**Table of band gap, density and mean nearest-neighbour distance for crystals that contain selenium**

This section reports the band gap, density and mean nearest-neighbour distance of 11 crystals that contain selenium. The values were calculated with SIESTA 5.4.2, using PBEsol.

```
crystal       structure  band gap (eV)  density (g/cm³)  mean nearest-neighbour distance (Å)
KCu4Se3          P4/mmm          0.000              5.8                               2.5598
Mg2ZnHgSe2S2       Amm2          1.346              4.6                               2.4558
SnPbSeS          P4/mmm          0.000              6.8                               2.9849
LiBSe2              R3m          0.000              4.0                               2.1146
NbTl3Se4          I-43m          1.882              7.1                               2.7080
Pb2SeS             Pmmn          0.332              7.9                               2.9829
Zn3CdSe4           Pmm2          1.067              5.4                               2.4838
AgAsSe2            P3m1          0.421              5.3                               2.5164
Cd2Cu3Se2S3         R3m          0.000              5.2                               2.3590
CaSe           P6_3/mmc          2.724              3.2                               2.8774
Mg3ZnSe4           Cmmm          0.524              4.6                               2.7099
```

No tendency linking the density to the band gap could be identified from these data.